This table covers 8 crystals of three elements. For each crystal it gives transverse speed of sound, volume per atom and Poisson's ratio, as calculated with PBEsol in GPAW 26.7.0.

```
crystal,structure,transverse speed of sound (km/s),volume per atom (Å³),Poisson's ratio
TiTaAl6,Cmmm,4.43,15.634,0.1812
ScAlN2,P4/mmm,6.56,9.935,0.1882
HfSiSe,P4/nmm,3.11,17.601,0.2222
AlB2Sb3,Imm2,3.19,21.095,0.2268
TaNbP4,Cm,4.03,15.613,0.2282
Cs3CuGe4,Pmmn,1.45,34.106,0.2755
Y4As2Se3,P-6m2,2.12,26.612,0.3308
AgGaS2,P-4m2,2.16,21.173,0.3645
```

Of the crystals in the table, Cs3CuGe4 has the largest volume per atom, at 34.106 Å³. The smallest volume per atom belongs to ScAlN2, at 9.935 Å³. In most pairs of crystals, the one with the larger volume per atom has the lower transverse speed of sound. One exception is TiTaAl6. Its volume per atom of 15.634 Å³ exceeds the 15.613 Å³ of TaNbP4. Its transverse speed of sound, 4.43 km/s, is nevertheless higher than the 4.03 km/s of TaNbP4. Crystals that contain aluminium number 3. Their volume per atom averages 15.555 Å³. The rest average 23.021 Å³.